# Density and volume per atom calculated for crystals of space group P6_3/mmc

The following table contains density and volume per atom for 16 crystals of space group P6_3/mmc. The values were calculated with the unnamed plane-wave code at the r2SCAN level. The mean atomic mass given in the table is derived from the formula, not from the calculations.

```
crystal	density (g/cm³)	mean atomic mass (u)	volume per atom (Å³)
MgWN2	10.126	59.04	9.681
LiAlO2	2.822	16.48	9.697
ZnWN2	11.711	69.31	9.828
WN	16.251	98.92	10.108
Fe3Re	13.296	88.44	11.045
Ta2Al3C4	8.134	54.54	11.135
HfNbN2	11.152	74.85	11.145
Zr2Al3C4	4.792	34.60	11.991
Ta4AlC3	12.795	98.35	12.764
Hf3C2	12.275	111.90	15.137
Hf2AlN	10.570	99.49	15.630
Al	2.804	26.98	15.981
LiAlGa	3.373	34.55	17.007
Sc2Al	3.044	38.96	21.257
CaAgAs	5.522	74.29	22.340
SrIrAs	8.452	118.25	23.233
```

The mean atomic mass is mostly higher where the density is higher. This tendency is not followed by Fe3Re and SrIrAs. Although Fe3Re has the higher density (13.296 g/cm³ against 8.452 g/cm³), its mean atomic mass is lower (88.44 u against 118.25 u). SrIrAs is the less dense of the two, although its atoms are heavier. This is explained by the room they take up: the volume per atom is 23.233 Å³ for SrIrAs against 11.045 Å³ for Fe3Re. Since density is the mean atomic mass divided by the volume per atom, the larger volume outweighs the heavier atoms. The density ranges from 2.804 g/cm³ for Al to 16.251 g/cm³ for WN. Averaged over the 3 crystals that contain tungsten, the density is 12.696 g/cm³. For the other crystals the average is 7.618 g/cm³.